The table gives band gaps for 7 crystals that contain mercury, calculated with r2SCAN in the unnamed code. The structures used here had been relaxed with LDA. Mean atomic masses come from the formulas, not from the calculations.

| crystal | band gap (eV) | mean atomic mass (u) |
|---|---|---|
| Hg2AsI (R3m) | 0.00 | 150.8 |
| HgPt2Se3 (P-3m1) | 0.00 | 137.9 |
| Cd3Hg2Te3S2 (Cm) | 0.28 | 118.5 |
| MgCd2Hg2Te3S2 (Cm) | 0.52 | 109.7 |
| Mg2CdHg2Te3S2 (Cm) | 0.91 | 100.9 |
| Be2Cd2HgTe5 (R3m) | 1.07 | 108.1 |
| Mg3Hg2Te3S2 (Cm) | 1.11 | 92.1 |

Broadly, band gap falls as mean atomic mass rises. The tendency fails for Be2Cd2HgTe5 and Mg2CdHg2Te3S2: mean atomic mass 108.1 u against 100.9 u, band gap 1.07 eV against 0.91 eV. The crystal with the higher mean atomic mass, Be2Cd2HgTe5, has the larger band gap. Split by whether they contain magnesium, the crystals give mean band gaps of 0.85 eV for the 3 that do and 0.34 eV for the others.